The densities of states near the Fermi level of the 11 crystals that contain platinum in the following table are calculated values, obtained with optB88-vdW as implemented in CP2K. The calculations start from structures that had already been relaxed with PBE+D3(BJ). The mean atomic mass needs no calculation of the crystal and is obtained from the formula alone.

<table>
<tr><th>crystal</th><th>structure</th><th>mean atomic mass (u)</th><th>DOS within 0.2 eV of the Fermi level (states/eV per atom)</th></tr>
<tr><td>TaPtS4</td><td>P2/m</td><td>84</td><td>0.563</td></tr>
<tr><td>PtWS4</td><td>P-6m2</td><td>85</td><td>0.519</td></tr>
<tr><td>Pt2Se3S</td><td>P3m1</td><td>110</td><td>0.194</td></tr>
<tr><td>Pt3Se5S</td><td>P3m1</td><td>112</td><td>0.203</td></tr>
<tr><td>TaPtSe4</td><td>P2/m</td><td>115</td><td>0.558</td></tr>
<tr><td>PtSe2</td><td>CdI2 type</td><td>118</td><td>0.226</td></tr>
<tr><td>Pt3TeSe5</td><td>P3m1</td><td>123</td><td>0.269</td></tr>
<tr><td>HfPtTe2Se2</td><td>Pm</td><td>131</td><td>0.143</td></tr>
<tr><td>PtTeSe</td><td>P3m1</td><td>134</td><td>0.313</td></tr>
<tr><td>Pt2TeS</td><td>R3m</td><td>137</td><td>0.537</td></tr>
<tr><td>TaPtTe4</td><td>P2/m</td><td>148</td><td>0.602</td></tr>
</table>

At one end of the range stands TaPtTe4, whose density of states near the Fermi level of 0.602 states/eV per atom is the highest in the table, and at the other end HfPtTe2Se2, with 0.143 states/eV per atom. The values give no clear sign that the density of states near the Fermi level depends on the mean atomic mass here. The series TaPtS4 0.563 states/eV per atom, TaPtSe4 0.558 states/eV per atom, TaPtTe4 0.602 states/eV per atom shows no steady trend in the density of states near the Fermi level down the group. The 7 crystals that contain selenium have a mean density of states near the Fermi level of 0.272 states/eV per atom, while the remaining ones average 0.555 states/eV per atom.